Here we consider 13 crystals that contain tungsten and report their minimum direct gap and effective hole mass, which were calculated at the LDA level with SIESTA. The crystal structures entering these calculations had been relaxed with PBE+D3(BJ) in a prior step. The mean atomic mass simply reflects the formula of each crystal and is not a calculated result.

| crystal | structure | minimum direct gap (eV) | mean atomic mass (u) | hole mass (mₑ) |
|---|---|---|---|---|
| W3MoSe6S2 | P3m1 | 0.807 | 98.8 | 1.0 |
| W3MoTe3Se4S | Pm | 0.827 | 114.9 | 1.1 |
| WMo3Se8 | Pmm2 | 1.122 | 92.0 | 0.9 |
| WMoTe2Se2 | Pm | 1.147 | 115.5 | 1.1 |
| W2TeS3 | Pmn2_1 | 1.177 | 98.6 | 0.8 |
| WMoSe3S | Pmn2_1 | 1.185 | 91.5 | 0.8 |
| W3MoSe8 | Imm2 | 1.274 | 106.6 | 0.8 |
| WMo3Se2S6 | Pm | 1.308 | 68.5 | 0.7 |
| WMo2Se3S3 | Cm | 1.317 | 78.8 | 0.7 |
| WMo3Se4S4 | Cm | 1.323 | 76.3 | 0.8 |
| W2SeS3 | Pmn2_1 | 1.326 | 90.5 | 0.7 |
| WMoSeS3 | Cm | 1.361 | 75.8 | 0.7 |
| WMoS4 | Cm | 1.599 | 68.0 | 0.6 |

On the whole, the minimum direct gap is smaller where the effective hole mass is larger, although the trend is not strict. An example of an exception is provided by WMo3Se4S4 and WMo3Se2S6. The effective hole mass is larger for WMo3Se4S4 (0.8 mₑ) than for WMo3Se2S6 (0.7 mₑ), but the minimum direct gap is larger for WMo3Se4S4, at 1.323 eV against 1.308 eV. For the 3 entries that contain tellurium, the mean minimum direct gap comes to 1.050 eV. The other entries average 1.262 eV.